Calculated density of states near the Fermi level and work function of films that contain titanium

The table below lists the density of states near the Fermi level and work function of 8 films that contain titanium, all calculated with PBEsol in Quantum ESPRESSO. The crystal structures entering these calculations had been relaxed with LDA in a prior step.

| crystal | crystal structure | film | DOS within 0.2 eV of the Fermi level (states/eV per atom) | work function (eV) |
|---|---|---|---|---|
| TiRu(110) | – | 9 Å, Ru at the surface | 0.693 | 4.7 |
| Ti2IrRu(110) | – | 9 Å, Ir at the surface | 0.532 | 4.6 |
| MgTiB4(11-20) | P6/mmm | 9.0 Å | 0.327 | 4.5 |
| Ti2Ni2SiGe(100) | Pmn2_1 | 7.3 Å | 0.986 | 4.5 |
| TiTaSi4(001) | – | 8 Å, Ta at the surface | 0.705 | 4.2 |
| TiVSi4(001) | – | 8 Å, V at the surface | 0.690 | 4.1 |
| TiSi2(001) | – | 8 Å, Ti at the surface | 0.744 | 3.8 |
| ZrTiSi4(001) | – | 8 Å, Zr at the surface | 0.534 | 3.5 |

At one end of the range stands TiRu(110), with a work function of 4.7 eV, and at the other ZrTiSi4(001), with 3.5 eV. The work function does not follow the density of states near the Fermi level in any recognizable way across these crystals. With densities of states near the Fermi level of 0.532 states/eV per atom and 0.534 states/eV per atom, Ti2IrRu(110) and ZrTiSi4(001) are almost alike in this respect, but their work functions, 4.6 eV and 3.5 eV, are clearly apart.